### Crystals that contain platinum: Fermi velocity, mean nearest-neighbour distance, formation energy and density

The table below lists the Fermi velocity, mean nearest-neighbour distance, formation energy and density of 9 crystals that contain platinum, all calculated with TPSS in VASP.

| crystal | structure | mean Fermi velocity (×10⁵ m/s) | mean nearest-neighbour distance (Å) | formation energy (eV/atom) | density (g/cm³) |
|---|---|---|---|---|---|
| LiGaInPt | F-43m | 11.0 | 2.7607 | -0.510 | 9.908 |
| LiGaCdPt | F-43m | 10.9 | 2.7409 | -0.472 | 10.061 |
| LiGaAgPt | F-43m | 10.0 | 2.6986 | -0.398 | 10.416 |
| AlPt | R-3m | 9.8 | 2.6372 | -0.776 | 12.371 |
| AgPt | R-3m | 8.4 | 2.7989 | -0.057 | 15.769 |
| Mn2CoPt | P4/mmm | 3.7 | 2.5377 | -0.207 | 11.490 |
| TiAlPtW | P4mm | 3.5 | 2.6894 | -0.437 | 12.376 |
| TiAlPtRu | P4mm | 3.4 | 2.6422 | -0.875 | 10.642 |
| TiPt3 | Cu3Au type | 2.6 | 2.7762 | -0.859 | 17.371 |

On the whole, the density is lower where the Fermi velocity is higher. AgPt and TiAlPtRu go against this trend. AgPt has the higher Fermi velocity of the two (8.4 ×10⁵ m/s against 3.4 ×10⁵ m/s), yet its density, 15.769 g/cm³, is higher than that of TiAlPtRu, 10.642 g/cm³. If we separate the 3 crystals that contain titanium from the others, their mean Fermi velocity is 3.2 ×10⁵ m/s against 9.0 ×10⁵ m/s. Of the crystals listed, LiGaInPt has the highest Fermi velocity, 11.0 ×10⁵ m/s, and TiPt3 the lowest, 2.6 ×10⁵ m/s.